### Table of crystals that contain indium with their volume per atom and formation energy

The following table collects calculated volume per atom and formation energy for 8 crystals that contain indium. We obtain them with r2SCAN in the unnamed code. Unlike the other columns, the mean atomic mass comes from the formula alone, not from the calculations.

| crystal | structure | volume per atom (Å³) | mean atomic mass (u) | formation energy (eV/atom) |
|---|---|---|---|---|
| In4SbAs3 | Amm2 | 30.183 | 100.73 | -0.328 |
| AlIn5As6 | Cm | 27.470 | 87.55 | -0.421 |
| BaIn2AuGe | I4mm | 25.968 | 127.31 | -0.601 |
| AlInAs2 | P-6m2 | 24.974 | 72.91 | -0.149 |
| Ga2InSn3 | I-4m2 | 24.575 | 101.73 | 0.149 |
| AlGa2InPN3 | Pm | 14.205 | 44.28 | -0.441 |
| ScAlInN3 | Cc | 13.210 | 38.13 | -1.193 |
| ScInN2 | C2/m | 12.020 | 46.95 | -1.021 |

The volume per atom ranges from 12.020 Å³ for ScInN2 to 30.183 Å³ for In4SbAs3. The mean atomic mass and the volume per atom tend to rise together: a higher mean atomic mass usually comes with a larger volume per atom.

BaIn2AuGe runs against this tendency: its mean atomic mass is higher than that of In4SbAs3 (127.31 u against 100.73 u), yet its volume per atom is smaller (25.968 Å³ against 30.183 Å³). Splitting the table, we find a mean volume per atom of 13.145 Å³ for the 3 crystals that contain nitrogen and of 26.634 Å³ for all others.